## The minimum optical phonon frequency and formation energy of crystals that contain oxygen

The table below collects the minimum optical phonon frequency and formation energy of 8 crystals that contain oxygen, all of which were calculated with r2SCAN in VASP.

```
crystal           structure  min. optical phonon at Γ (cm⁻¹)  formation energy (eV/atom)
MgTiO3                  R3m                           -92.80                      -2.930
SiPb6O8               F-43m                           -25.89                      -1.638
LaNbO4                P-4m2                          -238.74                      -3.117
AlPO4                   I-4                           123.69                      -2.920
Ba2ScTaO6            P4/mmm                           -98.31                      -3.513
La2O3                  R-3c                           111.27                      -3.709
ScTiO3     cubic perovskite                          -195.99                      -2.989
ZrHf2O6                Immm                            87.74                      -3.812
```

Of all the crystals listed, SiPb6O8 shows the highest formation energy (-1.638 eV/atom), while the lowest formation energy belongs to ZrHf2O6 (-3.812 eV/atom). For the crystals considered here, knowing the minimum optical phonon frequency says little about the formation energy, as no consistent relation between them can be seen.

Imaginary phonon frequencies appear in the table as negative numbers. Their occurrence signals that the structure in this particular form is not stable.